**Calculated formation energy and maximum atomic spin moment of crystals of four elements**

The table lists the formation energy and maximum atomic spin moment of 8 crystals of four elements, as calculated with PBE+U in VASP. Some of these crystals exist only on paper, and whether all of them can be made is not shown by calculations of this kind.

| crystal | structure | formation energy (eV/atom) | max. spin moment of an atom (μB) |
|---|---|---|---|
| MnFe8Co3O16 | P-4m2 | -1.68 | 4.48 |
| LaV2PbO6 | Cmmm | -2.66 | 1.47 |
| SrCa3Cr4O12 | Pm | -2.61 | 2.06 |
| Sr4VOsO8 | Cmmm | -2.72 | 1.20 |
| EuHgSnS4 | Pnn2 | -1.09 | 6.73 |
| Mg2Co2OF6 | Fd-3m | -2.72 | 2.77 |
| Cr9CuAg2O16 | P-4m2 | -1.93 | 3.12 |
| Li3Mn2NiO6 | C2/m | -1.99 | 3.58 |

In general, the formation energy is higher where the maximum atomic spin moment is larger. Not all crystals follow this pattern. For Mg2Co2OF6, the maximum atomic spin moment is 2.77 μB and thus larger than the 1.47 μB of LaV2PbO6, while the formation energy of Mg2Co2OF6 (-2.72 eV/atom) is lower than that of LaV2PbO6 (-2.66 eV/atom).